## Computed maximum atomic spin moment and substitution energy for a set of point defects in crystals that contain antimony

We begin with a table of 8 point defects in crystals that contain antimony and their maximum atomic spin moment and substitution energy. The values come from calculations with PBE, carried out in VASP.

| crystal | crystal structure | defect | max. spin moment of an atom (μB) | substitution energy (eV) |
|---|---|---|---|---|
| Mn2BiSbO6 | R3 | Pt-doped, cell of 30 atoms | 4.055 | 3.937 |
| CrSb2 | Pnnm | Se-doped, cell of 24 atoms | 2.900 | −0.744 |
| K2BiSbO6 | R3 | Sn-doped, cell of 40 atoms | 0.098 | 1.800 |
| FeSb3 | Im-3 | Bi-doped, cell of 32 atoms | 1.013 | 0.380 |
| TiFeSb | half-Heusler | Zr-doped, cell of 24 atoms | 1.288 | −0.141 |
| SrLiSbS3 | P2_1/c | Ni-doped, cell of 24 atoms | 0.778 | 2.612 |
| KSbSe2 | P2/c | Bi-doped, cell of 32 atoms | 0.331 | 2.075 |
| MnPtSb | half-Heusler | Ge-doped, cell of 24 atoms | 3.897 | 0.265 |

Knowing the substitution energy of a crystal here tells us little about its maximum atomic spin moment. The substitution energy ranges from −0.744 eV for Se-doped CrSb2 to 3.937 eV for Pt-doped Mn2BiSbO6. All defects here carry no charge. Their energies are given for atoms exchanged with the pure elements.